## Point defects in crystals that contain scandium: maximum atomic spin moment and gap between filled and empty levels

We ran PBE calculations in the unnamed plane-wave code for 11 point defects in crystals that contain scandium. The table shows the resulting maximum atomic spin moment and gap between filled and empty levels.

```
crystal,crystal structure,defect,max. spin moment of an atom (μB),gap between filled and empty levels (eV)
ScAlMgO4,R3m,"Cd-doped, cell of 28 atoms",0.214,0.00
LuScTa2O8,C2,"Ta vacancy (site 1 of 2), cell of 23 atoms",0.981,0.00
LuScSi2O7,C2,"Cl-doped, cell of 33 atoms",0.362,0.00
YScTa2O8,P2,6.25% F,0.167,0.00
Sc3AlGa2N6,Cm,"Ga vacancy (site 2 of 2), cell of 35 atoms",0.558,0.03
YSc2In2N5,Immm,4% Si,0.212,0.11
ScGa2N3,P6_3mc,"C-doped, cell of 48 atoms",0.406,0.17
LaSc2GaO6,R3,"Sc vacancy (site 1 of 2), cell of 39 atoms",0.325,0.19
ScAlN2,P3m1,"Ge-doped, cell of 36 atoms",0.183,0.42
Sc2Br3F3,–,"Te-doped, sheet, cell of 32 atoms",0.433,0.67
ScCl3,–,"Te-doped, sheet, cell of 32 atoms",0.489,0.75
```

We see no clear pattern between maximum atomic spin moment and gap between filled and empty levels in this set. 5 crystals in the table contain oxygen. Their mean gap between filled and empty levels is 0.04 eV, compared with 0.36 eV for the remaining ones.